**Calculated formation energy, mean nearest-neighbour distance, electron–phonon coupling constant and electron mean free path at 300 K for crystals that contain nitrogen**

The values in this table are formation energy, mean nearest-neighbour distance, electron–phonon coupling constant and electron mean free path at 300 K for 13 crystals that contain nitrogen, calculated in the unnamed plane-wave code at the PBEsol level.

\begin{tabular}{lrrrrr}
\hline
crystal & structure & formation energy (eV/atom) & mean nearest-neighbour distance (Å) & electron–phonon coupling λ & electron mean free path at 300 K (nm) \\
\hline
Zr2HfAlN4 & I-4m2 & -1.6317 & 2.1340 & 0.454 & 7.91 \\
HfTi3CN3 & P4mm & -1.6683 & 2.0941 & 0.692 & 3.80 \\
AlGa2AsN2 & P3m1 & -0.4323 & 2.0098 & 0.669 & 4.62 \\
HfNbCN & P4/mmm & -1.2306 & 2.2331 & 0.774 & 4.47 \\
Nb6CN2 & P-31m & -0.9106 & 2.1531 & 0.316 & 7.26 \\
Zr3TiN4 & P4/mmm & -1.8821 & 2.1827 & 1.021 & 3.73 \\
HfMoN2 & P312 & -1.0702 & 2.2040 & 0.600 & 4.17 \\
ZrTi3N4 & Pmmm & -1.8755 & 2.1154 & 0.724 & 3.92 \\
ZrTiN & P4/nmm & -1.3089 & 2.1167 & 0.962 & 2.13 \\
Zr3HfN4 & P-6m2 & -1.8803 & 2.2666 & 0.353 & 9.44 \\
VMoN2 & Imm2 & -0.9749 & 2.0989 & 0.358 & 7.77 \\
LaNiBN & P4/nmm & -1.0245 & 1.8803 & 0.528 & 5.81 \\
ZrHfN2 & P4/nmm & -1.9048 & 2.2414 & 0.699 & 5.89 \\
\hline
\end{tabular}

Crystals with a larger electron–phonon coupling constant tend to have a shorter electron mean free path at 300 K, though this is a tendency rather than a strict rule. HfNbCN goes against this. Its electron–phonon coupling constant is larger than that of HfTi3CN3 (0.774 against 0.692), yet its electron mean free path at 300 K is longer (4.47 nm against 3.80 nm). Another exception shows up when ZrHfN2 is compared with HfMoN2. The electron–phonon coupling constant of ZrHfN2 is larger, 0.699 against 0.600, yet its electron mean free path at 300 K is longer: 5.89 nm for ZrHfN2 and 4.17 nm for HfMoN2. The electron mean free path at 300 K is longest for Zr3HfN4, with 9.44 nm, and shortest for ZrTiN, with 2.13 nm. The mean electron mean free path at 300 K is 3.40 nm for the 4 crystals that contain titanium and 6.37 nm for all the others.